Calculated distance to the site's neighbours and substitution energy of point defects in crystals that contain hydrogen

The table lists the distance to the site's neighbours and substitution energy of 10 point defects in crystals that contain hydrogen, calculated with r2SCAN in VASP.

| crystal | crystal structure | defect | mean distance to neighbours (Å) | substitution energy (eV) |
|---|---|---|---|---|
| CsRbH2 | P4/mmm | K-doped, cell of 32 atoms | 3.13 | 0.1 |
| KCuH3 | I4/mcm | Rb-doped, cell of 40 atoms | 2.89 | 0.2 |
| AcH2 | fluorite | F-doped, cell of 48 atoms | 2.60 | −4.9 |
| BaScGeH | P-6m2 | La-doped, cell of 32 atoms | 2.55 | 0.0 |
| SrAlSnH | P3m1 | Si-doped, cell of 36 atoms | 2.50 | 0.2 |
| NbH | I4/mmm | Sb-doped, cell of 32 atoms | 2.25 | 1.5 |
| NaH | rock salt | Mg-doped, cell of 32 atoms | 2.09 | 1.8 |
| InH2F | P4/mmm | O-doped, cell of 32 atoms | 2.01 | 3.1 |
| CaMg3H8 | Immm | Au-doped, cell of 24 atoms | 1.91 | 3.0 |
| TiH2 | fluorite | W-doped, cell of 48 atoms | 1.88 | 2.3 |

The distance to the site's neighbours is largest for K-doped CsRbH2 and smallest for W-doped TiH2, at 3.13 Å and 1.88 Å. The distance to the site's neighbours mostly falls as the substitution energy rises: a higher substitution energy tends to mean a smaller distance to the site's neighbours. One exception is K-doped CsRbH2. Its substitution energy is higher than that of F-doped AcH2, 0.1 eV against −4.9 eV, but its distance to the site's neighbours is larger, 3.13 Å against 2.60 Å.